**Calculated density and lattice parameter a of crystals of the CsCl type**

We calculate the density and lattice parameter a of 10 crystals of the CsCl type with RPBE+D4, using VASP, and collect the values in the table below. The formula alone fixes the mean atomic mass, so this column is not a calculated result.

```
crystal  density (g/cm³)  a (Å)  mean atomic mass (u)
PbTe                8.56   4.02                   167
SnTe                7.59   3.78                   123
AlNi                6.14   2.85                    43
PbS                 8.50   3.60                   120
WS                 13.67   2.97                   108
AlRu                8.11   2.97                    64
TiCo                6.80   2.97                    53
PbSe                9.23   3.72                   143
CsI                 4.17   4.69                   130
AlFe                6.01   2.84                    41
```

The lattice parameter a ranges from 2.84 Å for AlFe to 4.69 Å for CsI. In general, the lattice parameter a rises with the mean atomic mass, although not in every case.

Counter to this tendency, the lattice parameter a of PbTe (4.02 Å) is smaller than that of CsI (4.69 Å), even though the mean atomic mass of PbTe is higher (167 u vs 130 u). Among the 3 crystals that contain aluminium, the mean lattice parameter a is 2.89 Å, against 3.68 Å for all other entries. Replacing one element by the next heavier one in its group raises the lattice parameter a at each step: PbS 3.60 Å, PbSe 3.72 Å, PbTe 4.02 Å.